I ran PBEsol calculations in GPAW 26.7.0 for 15 crystals that contain molybdenum and collected their density of states near the Fermi level and density in the table below. Unlike the calculated columns, the mean atomic mass needs nothing beyond the formula.

| crystal | structure | DOS within 0.2 eV of the Fermi level (states/eV per atom) | mean atomic mass (u) | density (g/cm³) |
|---|---|---|---|---|
| TiTaMo | P3m1 | 1.127 | 108.3 | 11.022 |
| TiNbMo2 | Heusler | 1.082 | 83.2 | 8.758 |
| VMoC2 | P-3m1 | 0.720 | 42.7 | 7.296 |
| TiCo3Ir3Mo | P-4m2 | 0.679 | 112.2 | 14.603 |
| Cr3Ga2Mo3 | R32 | 0.624 | 72.9 | 9.061 |
| W3Mo3B2P2 | Amm2 | 0.549 | 92.3 | 12.133 |
| NiPd2Mo2Si4 | P3m1 | 0.495 | 64.0 | 6.907 |
| NbMoAs2 | Pmm2 | 0.429 | 84.7 | 8.547 |
| ZrMoSi3Ge | Amm2 | 0.399 | 57.3 | 6.318 |
| TaWMo2P4 | Amm2 | 0.388 | 85.1 | 9.723 |
| TaMoCN | R3m | 0.352 | 75.7 | 11.838 |
| MoAs2 | C2/m | 0.346 | 81.9 | 8.203 |
| AgMoO3 | cubic perovskite | 0.233 | 50.4 | 7.198 |
| WMoC2 | P-6m2 | 0.182 | 76.0 | 12.350 |
| WMoSi4 | P4/mmm | 0.087 | 65.4 | 8.122 |

The density ranges from 6.318 g/cm³ for ZrMoSi3Ge to 14.603 g/cm³ for TiCo3Ir3Mo. Density and mean atomic mass broadly move together. Most crystals with a higher density also have a higher mean atomic mass.

Not every crystal fits. Compared with NbMoAs2, TaMoCN has a higher density (11.838 g/cm³ versus 8.547 g/cm³) but a lower mean atomic mass (75.7 u versus 84.7 u). I attribute the lower density of NbMoAs2 to volume per atom alone. At 16.450 Å³ against 10.623 Å³ for TaMoCN, the extra room more than offsets the heavier atoms.